# Calculated maximum gap near the Fermi level and maximum atomic spin moment for point defects in crystals that contain zinc

This table holds maximum gap near the Fermi level and maximum atomic spin moment for 12 point defects in crystals that contain zinc. The values come from WC calculations in SIESTA. The structures were relaxed beforehand with PBE.

| crystal | crystal structure | defect | max. gap near the Fermi level (eV) | max. spin moment of an atom (μB) |
|---|---|---|---|---|
| MgZnSe2 | P3m1 | Zn vacancy, cell of 35 atoms | 1.58 | 0.37 |
| MgZn2O3 | P3m1 | Au-doped, +0.75% biaxial strain in the (0001) plane, cell of 24 atoms | 0.46 | 0.36 |
| MgZnO2 | P3m1 | N-doped, cell of 36 atoms | 1.13 | 0.62 |
| LaZnPO | P4/nmm | Zn vacancy, −2.4% biaxial strain in the (001) plane, cell of 31 atoms | 1.00 | 0.00 |
| ZnGa2O4 | spinel | Ga vacancy, cell of 27 atoms | 1.73 | 0.43 |
| MgZnAl4O8 | F-43m | H interstitial, cell of 29 atoms | 1.16 | 0.57 |
| MgZnSn2O6 | R3 | Sn vacancy (site 2 of 2), cell of 39 atoms | 1.45 | 0.56 |
| Mg2ZnCdO4 | P3m1 | Zn vacancy, cell of 31 atoms | 0.96 | 0.44 |
| Mg7ZnO8 | P2/m | Mg vacancy (site 2 of 5), cell of 31 atoms | 3.54 | 0.28 |
| Mg2ZnO3 | Immm | 6.67% As | 0.98 | 0.50 |
| Mg3ZnO4 | Cmmm | Mg vacancy (site 1 of 2), cell of 31 atoms | 3.10 | 0.18 |
| ZnO | rock salt | Zn vacancy, cell of 31 atoms | 0.92 | 0.15 |

No clear trend links maximum gap near the Fermi level and maximum atomic spin moment across these crystals. The maximum atomic spin moment ranges from 0.00 μB for the Zn vacancy in LaZnPO to 0.62 μB for N-doped MgZnO2. Mean maximum atomic spin moment: 0.43 μB for the 9 crystals that contain magnesium, 0.19 μB for the rest.